**A table of change in volume per atom, maximum gap near the Fermi level and distance to the site's neighbours for point defects in crystals that contain yttrium**

Each row of the table below is one of 8 point defects in crystals that contain yttrium. The columns give the change in volume per atom, maximum gap near the Fermi level and distance to the site's neighbours, which we calculated with r2SCAN in GPAW 26.7.0.

| crystal | crystal structure | defect | change in volume (%) | max. gap near the Fermi level (eV) | mean distance to neighbours (Å) |
|---|---|---|---|---|---|
| YSc6N7 | C2/m | 14.3% S | 7.1 | 0.518 | 2.5041 |
| YPtSb | half-Heusler | 25% Ge | -1.7 | 0.536 | 2.7969 |
| LuYN2 | P-3m1 | 16.7% S | 6.7 | 0.573 | 2.7462 |
| CsY2AsC | P4mm | 25% Ca, +1% biaxial strain in the (001) plane | -0.2 | 0.778 | 2.5871 |
| YAl3O6 | R3 | 16.7% Ge | 6.7 | 2.312 | 2.1745 |
| YAlO3 | R32 | 25% Ti | -4.5 | 2.687 | 2.0900 |
| Na3CaYSe4 | P-43m | Lu-doped, cell of 36 atoms | -0.6 | 3.026 | 2.7229 |
| Cs2NaYF6 | Fm-3m | 8.33% S | 9.1 | 4.060 | 2.6889 |

The change in volume per atom was largest for Cs2NaYF6 with 8.33% S at 9.1 % and smallest for YAlO3 with 25% Ti at -4.5 %. We also compared the distance to the site's neighbours with the change in volume per atom, but in this table the two showed no clear relation.